**Crystals that contain yttrium: maximum atomic spin moments from calculation**

Using VASP 6.6.1 at the PBE level, the maximum atomic spin moments were worked out for 10 crystals that contain yttrium, as the table shows. The average atomic mass came from the formula alone, not from the calculations.

```
crystal            mean atomic mass (u)  max. spin moment of an atom (μB)
Lu2YFe (Pnma)                    123.67                              0.00
Y2InNi2 (P4/mbm)                  82.00                              0.00
Y2Ga8Co (P4/mmm)                  72.23                              0.00
Y3Zn4Fe4 (I-43m)                  68.33                              1.93
Y6Ni16Si7 (Fm-3m)                 57.56                              0.00
NdY2ClO4 (P4/mmm)                 52.69                              2.81
YMnAl3 (Pnma)                     44.96                              1.99
Y2AlRuO6 (Fm-3m)                  40.19                              0.65
GdYV2O8 (I-4m2)                   39.67                              6.78
YTiO3 (R3c)                       36.95                              0.81
```

The mean atomic mass and the maximum atomic spin moment tended to move in opposite directions in this table. One exception was NdY2ClO4 compared with YTiO3. Its mean atomic mass was higher, at 52.69 u versus 36.95 u, but its maximum atomic spin moment, at 2.81 μB, was larger than the 0.81 μB of YTiO3. The mean atomic mass hardly separated Y2AlRuO6 from GdYV2O8 (40.19 u against 39.67 u). The maximum atomic spin moment did, at 0.65 μB against 6.78 μB.

Whether every one of these crystals could be made was not something the calculations could answer. Some were known only on paper.